### Crystals that contain hafnium: band gap and mean nearest-neighbour distance

The table lists band gap and mean nearest-neighbour distance for 13 crystals that contain hafnium. We compute every value with r2SCAN+D3(BJ), running GPAW.

| crystal | structure | band gap (eV) | mean nearest-neighbour distance (Å) |
|---|---|---|---|
| HfWSe4 | Cm | 0.00 | 2.57 |
| HfPtTe4 | P2/m | 0.00 | 2.75 |
| HfPtS4 | P3m1 | 1.03 | 2.46 |
| ZrHfTa2Te8 | P2/m | 0.00 | 2.83 |
| HfCl4 | P2/c | 4.32 | 2.38 |
| ZrHfS4 | P-3m1 | 1.18 | 2.55 |
| Hf2VTe2S4 | C2/m | 0.00 | 2.55 |
| MgHfO3 | P4mm | 2.61 | 2.01 |
| Hf2SeS3 | Cm | 1.17 | 2.56 |
| ZrHf2TiSe8 | P-3m1 | 0.29 | 2.64 |
| HfSe2 | R-3m | 0.71 | 2.67 |
| Hf3TiSe8 | C2/m | 0.30 | 2.63 |
| ZrHfS4 | P2/m | 1.21 | 2.54 |

Mean nearest-neighbour distance and band gap tend to pull in opposite directions here: a larger mean nearest-neighbour distance usually comes with a smaller band gap. Compare HfSe2 with Hf2VTe2S4. With 2.67 Å against 2.55 Å, HfSe2 has the larger mean nearest-neighbour distance, yet its band gap of 0.71 eV comes out larger than the 0.00 eV we find for Hf2VTe2S4.